Let's look at 11 crystals that contain sodium. We use GPAW with LDA to calculate their maximum zone-centre phonon frequency without LO shift, band gap, mean nearest-neighbour distance and minimum optical phonon frequency, and the table sums them up.

| crystal | structure | max. phonon at Γ, no LO shift (cm⁻¹) | band gap (eV) | mean nearest-neighbour distance (Å) | min. optical phonon at Γ (cm⁻¹) |
|---|---|---|---|---|---|
| Na2S | antifluorite | 219.82 | 2.5 | 2.77 | 198 |
| NaInS2 | R-3m | 291.76 | 1.7 | 2.66 | 130 |
| NaCu2 | cubic Laves | 272.15 | 0.0 | 2.62 | 129 |
| CsNa2P | Heusler | 148.42 | 0.8 | 3.20 | 87 |
| CsNa2As | Heusler | 142.89 | 0.7 | 3.26 | 66 |
| NaAg2 | cubic Laves | 239.89 | 0.0 | 2.89 | 65 |
| NaAgSe | P4/nmm | 180.85 | 0.0 | 2.78 | 54 |
| Na2AgI3 | P-3m1 | 185.66 | 2.3 | 3.05 | 45 |
| Na2Cd3Te4 | P-43m | 236.36 | 0.9 | 2.85 | 38 |
| NaBSe2 | P3m1 | 790.83 | 0.0 | 2.16 | -71 |
| NaAlS2 | I4_1/amd | 474.70 | 2.0 | 2.35 | -172 |

The minimum optical phonon frequency doesn't separate NaInS2 from NaCu2 (130 cm⁻¹ against 129 cm⁻¹), but the band gap does: 1.7 eV against 0.0 eV. In this table, minimum optical phonon frequency and band gap don't track each other in any clear way. Averaging the band gap over the 3 crystals that contain sulfur gives 2.1 eV. Over the remaining crystals it gives 0.6 eV. Look at the phonon frequencies in this table. A negative number here stands for an imaginary frequency, and that tells us the structure is not stable in this form.